## Table of electronic permittivity, formation energy and density for crystals of three elements

The table below gives the electronic permittivity, formation energy and density of 9 crystals of three elements, as calculated with PBE in VASP.

```
crystal           electronic relative permittivity  formation energy (eV/atom)  density (g/cm³)
ZrTiO4 (Pc)                                  6.083                     -3.2400              5.0
HfTi3O8 (I-42m)                              6.961                     -3.0885              6.0
LiNbO3 (R3m)                                 4.765                     -2.5400              3.9
Na2NiF6 (Fm-3m)                              2.570                     -2.0952              3.2
Sr4Se3S (Pm-3m)                              5.051                     -2.0769              4.2
MgZnO2 (P3m1)                                3.765                     -2.0519              4.1
Cs2TeCl6 (Fm-3m)                             3.031                     -1.3568              3.2
KBiO3 (R-3)                                  4.173                     -1.1949              5.5
Ga2CdSe4 (I-4)                               7.450                     -0.6217              5.0
```

The density and the electronic permittivity broadly rise together: the crystals with a higher density mostly have a higher electronic permittivity. This does not hold for KBiO3 and Sr4Se3S. The density of KBiO3 is higher (5.5 g/cm³ against 4.2 g/cm³), but its electronic permittivity is lower, at 4.173 against 5.051. The mean density is 4.9 g/cm³ among the 5 crystals that contain oxygen and 3.9 g/cm³ among the others.